**Table of surface energy, maximum atomic spin moment and mean nearest-neighbour distance for films that contain nickel**

We list 9 films that contain nickel in the table below. Each row shows the surface energy, maximum atomic spin moment and mean nearest-neighbour distance of one crystal. These values were computed with PBEsol in Quantum ESPRESSO.

```
crystal         crystal structure   film  surface energy (J/m²)  max. spin moment of an atom (μB)  mean nearest-neighbour distance (Å)
FeCoNi(010)                  Imm2  7.0 Å                  2.793                             2.837                                2.429
Fe2Ni(0001)             CdI2 type  9.7 Å                  2.585                             2.953                                2.357
NiCu(11-20)                  R-3m  6.2 Å                  2.421                             0.565                                2.389
VNiSi(110)           half-Heusler  9.6 Å                  2.182                             0.002                                2.298
MnGaNi2(100)               I4/mmm  3.7 Å                  2.057                             3.708                                2.409
MgNiO2(11-20)                R-3m  7.4 Å                  1.965                             1.475                                1.999
NiPd3(001)                   C2/c  8.8 Å                  1.736                             1.022                                2.588
NiAu(001)                    C2/m  8.6 Å                  1.588                             0.555                                2.517
MnNiTe2(11-20)               R-3m  7.6 Å                  0.669                             3.992                                2.583
```

Among these crystals, the maximum atomic spin moment is largest for MnNiTe2(11-20) (3.992 μB). It is smallest for VNiSi(110) (0.002 μB). The maximum atomic spin moment does not follow the mean nearest-neighbour distance in any clear way here. The mean nearest-neighbour distance is almost equal for NiCu(11-20) (2.389 Å) and MnGaNi2(100) (2.409 Å). The maximum atomic spin moment is not. It is 0.565 μB for NiCu(11-20) and 3.708 μB for MnGaNi2(100).